The table below holds the surface energy and minimum direct gap of 16 films with (11-20) faces, obtained from PBEsol calculations performed in Quantum ESPRESSO 7.5.

| crystal | crystal structure | film | surface energy (J/m²) | minimum direct gap (eV) |
|---|---|---|---|---|
| Mg2SeS(11-20) | R-3m | 7.5 Å | 0.8 | 1.52 |
| La3YO6(11-20) | P3m1 | 7.7 Å | 1.1 | 2.87 |
| AlInBiP(11-20) | R3m | 4.3 Å | 0.4 | 1.61 |
| Bi(11-20) | R-3m | 6.8 Å | 0.5 | 0.27 |
| ScGaN2(11-20) | R3m | 9.9 Å | 1.5 | 1.79 |
| CuScO2(11-20) | P6_3/mmc | 6.4 Å | 1.0 | 2.28 |
| Mg2Zn2CdS5(11-20) | R3m | 3.9 Å | 0.4 | 2.58 |
| Pb2SeS(11-20) | P3m1 | 7.6 Å | 0.1 | 1.66 |
| MgSe(11-20) | wurtzite | 6.3 Å | 0.5 | 2.83 |
| AlInSbAs(11-20) | R3m | 4.3 Å | 0.5 | 1.61 |
| AlGa2P3(11-20) | P3m1 | 7.7 Å | 0.9 | 1.48 |
| Na2PdC2(11-20) | P-3m1 | 8.9 Å | 0.4 | 0.61 |
| AlInSbN(11-20) | P3m1 | 3.9 Å | 0.2 | 1.51 |
| InTlS2(11-20) | P6_3/mmc | 5.7 Å | 0.5 | 1.04 |
| GaAlN2(11-20) | R-3m | 8.8 Å | 2.6 | 0.46 |
| BaPbS2(11-20) | R-3m | 6.5 Å | 0.7 | 0.60 |

Knowing the surface energy of a crystal in this table says little about its minimum direct gap.